Comparison of minimum direct gaps across crystals that contain selenium

The values of minimum direct gaps shown here for 10 crystals that contain selenium come from PBEsol calculations carried out in CP2K 2026.2. For the structures, we used geometries relaxed with PBE. Unlike the other columns, the mean atomic mass comes straight from the formula rather than from the calculations.

```
crystal             mean atomic mass (u)  minimum direct gap (eV)
Cd5Te4Se (R3m)                     115.1                     0.20
Ba2TaBiSe6 (Fm-3m)                 113.8                     0.54
SrSnSe2 (R-3m)                      91.1                     0.94
Zr3HfSe8 (Amm2)                     90.3                     0.35
MgPbSeS (R3m)                       85.6                     1.01
KInSe2 (I-42d)                      78.0                     1.27
LaCuSeO (P4/nmm)                    74.4                     1.37
CuAsSe2 (R3m)                       74.1                     0.70
LiInSe2 (I-42d)                     69.9                     1.43
Na3PSe4 (P-42_1c)                   52.0                     1.00
```

Crystals with a larger minimum direct gap mostly show a lower mean atomic mass, with some exceptions. Comparing MgPbSeS and CuAsSe2 shows an exception. The minimum direct gap is larger for MgPbSeS (1.01 eV) than for CuAsSe2 (0.70 eV). The mean atomic mass, however, is higher for MgPbSeS (85.6 u) than for CuAsSe2 (74.1 u). MgPbSeS and Na3PSe4 have almost the same minimum direct gap (1.01 eV and 1.00 eV), but their mean atomic mass differs clearly: 85.6 u against 52.0 u.